The Young's modulus, elastic constant C12 and elastic constant C33 of crystals of four elements

Using MACE with MACE-MPA-0, the Young's modulus, elastic constant C12 and elastic constant C33 were calculated for 6 crystals of four elements, and the results are gathered in the table.

| crystal | Young's modulus (GPa) | C12 (GPa) | C33 (GPa) |
|---|---|---|---|
| LuAl2BiO6 (P4/mmm) | 289.0 | 128 | 331 |
| ScMnBC (P4mm) | 129.3 | 128 | 304 |
| Ti3CoRuMo (P4mm) | 165.4 | 123 | 300 |
| ScNbGe2O8 (I-4) | 192.0 | 153 | 245 |
| CaLa2MnO6 (R-3) | 108.1 | 90 | 215 |
| AlInCO (P3m1) | 124.3 | 82 | 199 |

Looking down the table, the crystals with a higher Young's modulus mostly show a higher elastic constant C33 as well. ScNbGe2O8 does not fit this tendency: its Young's modulus is higher than that of ScMnBC (192.0 GPa against 129.3 GPa), yet its elastic constant C33 is lower (245 GPa against 304 GPa). At one end of the range sits LuAl2BiO6, with an elastic constant C33 of 331 GPa. At the other end is AlInCO, with 199 GPa.

It is worth keeping in mind that such calculations say nothing about whether every one of these crystals can be made. Some are known only on paper.